Data set: density of states near the Fermi level and maximum atomic spin moment of point defects in crystals that contain manganese

This data set lists the density of states near the Fermi level and maximum atomic spin moment of 8 point defects in crystals that contain manganese, all calculated with PBE in VASP. The geometries come from an earlier relaxation with PBEsol and were kept as they were for the present calculations.

```
crystal	crystal structure	defect	DOS within 0.4 eV of the Fermi level (states/eV per atom)	max. spin moment of an atom (μB)
Mn3Sn	P6_3/mmc	Pb-doped, cell of 24 atoms	1.041	1.72
MnB2	P6/mmm	B vacancy, cell of 23 atoms	0.327	2.12
VMnCS	P3m1	25% N	0.684	2.30
MnSb	NiAs type	Ni-doped, cell of 32 atoms	0.796	2.86
Mn3AlIr4	Im-3m	Ge-doped, cell of 32 atoms	0.559	3.45
MnInO3	P6_3/mmc	In-on-Mn antisite, cell of 30 atoms	0.130	3.51
MnTe	NiAs type	Te interstitial, cell of 37 atoms	0.552	3.76
LiMg6MnO8	P4/mmm	H-doped, cell of 32 atoms	0.078	4.03
```

The maximum atomic spin moment ranges from 1.72 μB for Pb-doped Mn3Sn up to 4.03 μB for H-doped LiMg6MnO8. Across the table, crystals with a larger maximum atomic spin moment tend to have a lower density of states near the Fermi level, although the trend is not strict. One departure from this trend is Ni-doped MnSb: its maximum atomic spin moment of 2.86 μB is larger than that of the B vacancy in MnB2 (2.12 μB), yet its density of states near the Fermi level, 0.796 states/eV per atom, is higher than the 0.327 states/eV per atom of the B vacancy in MnB2. With maximum atomic spin moments of 3.45 μB and 3.51 μB, Ge-doped Mn3AlIr4 and the In-on-Mn antisite in MnInO3 are almost alike in this respect, yet their densities of states near the Fermi level differ clearly, at 0.559 states/eV per atom and 0.130 states/eV per atom.